Using VASP with PBEsol, the effective electron mass and minimum direct gap were calculated for 10 crystals of four elements, and the results are collected below.

<table>
<tr><th>crystal</th><th>structure</th><th>electron mass (mₑ)</th><th>minimum direct gap (eV)</th></tr>
<tr><td>AuAsP2O7</td><td>C2</td><td>1.46</td><td>2.4</td></tr>
<tr><td>La4LuYO9</td><td>Cm</td><td>1.30</td><td>3.9</td></tr>
<tr><td>ZrTi2GeO8</td><td>Cm</td><td>1.09</td><td>3.0</td></tr>
<tr><td>K4ZnHgCl8</td><td>Pm</td><td>0.76</td><td>3.1</td></tr>
<tr><td>Cs2LiInCl6</td><td>P4/mmm</td><td>0.60</td><td>1.3</td></tr>
<tr><td>Sr3HfSnO7</td><td>I4mm</td><td>0.43</td><td>3.4</td></tr>
<tr><td>Cs2AgSbCl6</td><td>Fm-3m</td><td>0.35</td><td>2.3</td></tr>
<tr><td>B5Sb2AsN2</td><td>C2</td><td>0.27</td><td>0.8</td></tr>
<tr><td>Rb2InAgCl6</td><td>Fm-3m</td><td>0.26</td><td>0.8</td></tr>
<tr><td>LuGaIn2O6</td><td>P-6m2</td><td>0.21</td><td>1.5</td></tr>
</table>

The largest effective electron mass in the table belongs to AuAsP2O7 (1.46 mₑ). The smallest belongs to LuGaIn2O6 (0.21 mₑ). In general, the minimum direct gap is larger where the effective electron mass is larger, although the trend is not strict. The tendency does not hold for AuAsP2O7 compared with Sr3HfSnO7. Although the effective electron mass of AuAsP2O7 is larger, 1.46 mₑ as opposed to 0.43 mₑ, its minimum direct gap of 2.4 eV is smaller than the 3.4 eV of Sr3HfSnO7. Cs2LiInCl6 and Cs2AgSbCl6 also do not follow the trend. The effective electron mass is larger for Cs2LiInCl6 (0.60 mₑ) than for Cs2AgSbCl6 (0.35 mₑ), while the minimum direct gap of Cs2LiInCl6 (1.3 eV) is smaller than that of Cs2AgSbCl6 (2.3 eV). Of the crystals listed, 3 contain indium. Their mean effective electron mass is 0.36 mₑ, while that of the others is 0.81 mₑ.